## Defect formation energy, maximum shift of a host atom and maximum gap near the Fermi level across hydrogen interstitials in crystals that contain oxygen

Below are defect formation energy, maximum shift of a host atom and maximum gap near the Fermi level of 10 hydrogen interstitials in crystals that contain oxygen. All values come from r2SCAN calculations in VASP 6.6.1.

| crystal | crystal structure | defect | defect formation energy (eV) | max. shift of a host atom (Å) | max. gap near the Fermi level (eV) |
|---|---|---|---|---|---|
| ZnPt3O6 | Cmmm | H interstitial, cell of 31 atoms | 0.539 | 0.081 | 1.13 |
| MgO | rock salt | H interstitial, cell of 33 atoms | 4.030 | 0.108 | 2.13 |
| HfTiO4 | Pc | H interstitial, cell of 25 atoms | 1.138 | 0.266 | 2.96 |
| Ge4PbO9 | C2 | H interstitial, cell of 29 atoms | 1.795 | 0.299 | 4.21 |
| YScTa2O8 | P2 | H interstitial, cell of 25 atoms | 2.067 | 0.308 | 3.65 |
| LuYTa2O8 | C2 | H interstitial, cell of 25 atoms | 2.240 | 0.313 | 3.68 |
| Mg6ZnCdO8 | P2/m | H interstitial, cell of 33 atoms | 2.570 | 0.351 | 2.34 |
| MgGaInO4 | R3m | H interstitial, cell of 29 atoms | 1.873 | 0.431 | 2.49 |
| Mg2ZnO3 | P-3m1 | H interstitial, cell of 25 atoms | 3.576 | 0.436 | 2.66 |
| MgZn2O3 | I-4m2 | H interstitial, cell of 31 atoms | 1.770 | 0.624 | 1.83 |

The highest defect formation energy is found for the H interstitial in MgO and the lowest defect formation energy for the H interstitial in ZnPt3O6, at 4.030 eV and 0.539 eV. There is no evident relation between the maximum shift of a host atom and the defect formation energy among the crystals listed. The H interstitial in MgGaInO4 and the H interstitial in Mg2ZnO3 have nearly the same maximum shift of a host atom (0.431 Å and 0.436 Å) but clearly different defect formation energy (1.873 eV and 3.576 eV).

Only neutral defects are considered. Atoms are exchanged with the pure elements.